**Calculated electron affinity, ionisation energy and minimum direct gap for a set of single layers**

For 11 single layers, the electron affinity, ionisation energy and minimum direct gap given here were obtained from calculations with PBEsol, performed in VASP.

\begin{tabular}{lrrr}
\hline
crystal & electron affinity (eV) & ionisation energy (eV) & minimum direct gap (eV) \\
\hline
MgAl2Se4 & 3.64 & 4.9 & 1.28 \\
SbBrO & 4.95 & 6.6 & 2.78 \\
Cs2O & 1.06 & 1.9 & 1.35 \\
Y2Se3 & 4.72 & 6.7 & 2.40 \\
Zn3CdBr8 & 3.53 & 7.0 & 3.47 \\
GeBr2 & 4.15 & 6.4 & 2.77 \\
TlI & 2.63 & 5.1 & 2.51 \\
Pt3SnS8 & 4.80 & 6.1 & 1.68 \\
ScCl3 & 4.22 & 8.1 & 3.91 \\
CaI2 & 2.93 & 6.7 & 4.37 \\
TaReSe2S2 & 4.20 & 5.5 & 1.41 \\
\hline
\end{tabular}

As a rule, though with some deviations, the crystals whose minimum direct gap is larger are also those whose ionisation energy is higher. GeBr2 and Y2Se3 do not follow the tendency. The minimum direct gap is 2.77 eV for GeBr2 and 2.40 eV for Y2Se3, so larger for GeBr2, while the ionisation energy of GeBr2 (6.4 eV) is lower than that of Y2Se3 (6.7 eV).

Another exception concerns TlI, whose minimum direct gap of 2.51 eV is larger than the 1.68 eV of Pt3SnS8, while its ionisation energy of 5.1 eV is nonetheless lower than the 6.1 eV of Pt3SnS8. Among the crystals in the table, CaI2 has the largest minimum direct gap, at 4.37 eV, and MgAl2Se4 has the smallest minimum direct gap, at 1.28 eV. Among the crystals in the table, 3 contain selenium. Their mean minimum direct gap is 1.70 eV, compared with 2.85 eV for the remainder.